Here are 13 crystals that contain tantalum with their density and volume per atom. Every value comes from a PET-MAD-S 1.6 calculation in UPET.

| crystal | structure | density (g/cm³) | volume per atom (Å³) |
|---|---|---|---|
| Ta2N | P6_3/mmc | 15.57 | 13.37 |
| Ta3Nb | Cmmm | 14.51 | 18.18 |
| HfTa5Si3C3 | Cm | 11.83 | 14.08 |
| Ta3Nb2C5 | R-3m | 11.69 | 11.20 |
| ZrTa2C3 | Immm | 11.55 | 11.72 |
| ZrTa2Nb3N6 | C2/m | 10.25 | 11.02 |
| TiTaNb2Co4 | Amm2 | 9.89 | 13.64 |
| TaNbP2 | Imm2 | 8.80 | 15.85 |
| SrTaNO2 | Pmm2 | 7.93 | 13.18 |
| TaInO4 | Cmcm | 6.73 | 14.80 |
| TaAlO4 | I-4m2 | 6.61 | 11.38 |
| Sr2TaBiO6 | Amm2 | 6.58 | 16.69 |
| LiTaO3 | Cmcm | 5.68 | 13.79 |

The volume per atom spans from ZrTa2Nb3N6, at 11.02 Å³, to Ta3Nb, at 18.18 Å³. Knowing the density here tells you little about the volume per atom.

The relation we use is simple. Density in g/cm³ equals 1.6605 times the mean atomic mass in u, divided by the volume per atom in Å³. TaAlO4 and Sr2TaBiO6 match in density, 6.61 g/cm³ to 6.58 g/cm³, yet differ clearly in volume per atom, 11.38 Å³ to 16.69 Å³.